PET-OMat-S calculations in UPET supplied the maximum zone-centre phonon frequency without LO shift, density and volume per atom of the 6 crystals that contain tin in the following table.

```
crystal,"max. phonon at Γ, no LO shift (cm⁻¹)",density (g/cm³),volume per atom (Å³)
MgAgSn (half-Heusler),181.1,5.911,23.5
Ni2CuAu3Sn2 (Amm2),250.4,12.175,17.2
BaLi2SnSe4 (I-42m),286.4,4.354,27.9
Zn3Sn5SeS7 (P3m1),326.7,3.871,29.3
Si5GeSn2 (R3m),451.8,3.831,24.4
VSnO4 (Pnc2),712.7,5.705,11.3
```

Sorting the table by volume per atom shows the density decreasing for the most part. The tendency fails for MgAgSn relative to VSnO4: the volume per atom is larger for MgAgSn (23.5 Å³, as against 11.3 Å³), whereas the density is higher (5.911 g/cm³, as against 5.705 g/cm³). Density is mean atomic mass over volume per atom, so the heavier atoms of MgAgSn (83.6 u against 38.9 u for VSnO4) account for its higher density, even though its volume per atom is larger. Zn3Sn5SeS7 shows the largest volume per atom in the table (29.3 Å³), VSnO4 the smallest (11.3 Å³).